### Density of states near the Fermi level and work function of films with (110) faces

All entries are calculated values: the density of states near the Fermi level and work function of 10 films with (110) faces, computed with optB88-vdW using VASP. Prior to these calculations, all structures were relaxed with PBEsol.

| crystal | crystal structure | film | DOS within 0.2 eV of the Fermi level (states/eV per atom) | work function (eV) |
|---|---|---|---|---|
| HfTaC2(110) | P4/mmm | 9.0 Å | 0.21 | 3.74 |
| ZnBe2Ni3(110) | – | 11 Å, Zn at the surface | 0.32 | 4.71 |
| BeNi(110) | – | 11 Å, Be at the surface | 0.41 | 5.38 |
| ZrN(110) | rock salt | 11.2 Å | 0.43 | 3.24 |
| TiSiGe(110) | F222 | 8.4 Å | 0.57 | 4.25 |
| NbO(110) | – | 8 Å, Nb at the surface | 0.71 | 3.74 |
| CoRuSi2(110) | P4/mmm | 4.1 Å | 0.74 | 5.18 |
| Co5Mo4Si6(110) | – | 9 Å, Mo at the surface | 0.93 | 5.29 |
| Ti(110) | fcc | 22.9 Å | 1.64 | 3.56 |
| NiPd(110) | – | 8 Å, Ni at the surface | 1.66 | 5.29 |

The largest work function in the table belongs to BeNi(110) (5.38 eV), the smallest work function to ZrN(110) (3.24 eV). The density of states near the Fermi level shows no systematic dependence on the work function for these crystals. For the crystals that contain nickel, 3 in number, the work function averages 5.13 eV. The others average 4.14 eV.